We used the unnamed code with HSE06 to calculate the elastic constant C11 and effective hole mass of 11 crystals of space group R-3m. The table shows what came out.

```
crystal    C11 (GPa)  hole mass (mₑ)
ScAuO2        217.67             0.4
MgSn3C4N8      90.86             0.5
KInSe2         72.09             0.5
LuSiO         225.51             0.6
Sc4GaN5       444.00             0.6
MgZn3C4N8     149.82             0.7
ScAgO2        217.37             0.7
ScSiO         230.52             0.8
Ca2AuBrO2      99.44             0.8
Ca3MgC4N8     111.58             0.9
CuBiO2        146.91             1.3
```

CuBiO2 comes out with the largest effective hole mass in the table, 1.3 mₑ, while ScAuO2 has the smallest, 0.4 mₑ. The effective hole mass and the elastic constant C11 do not seem to be connected in any clear way here.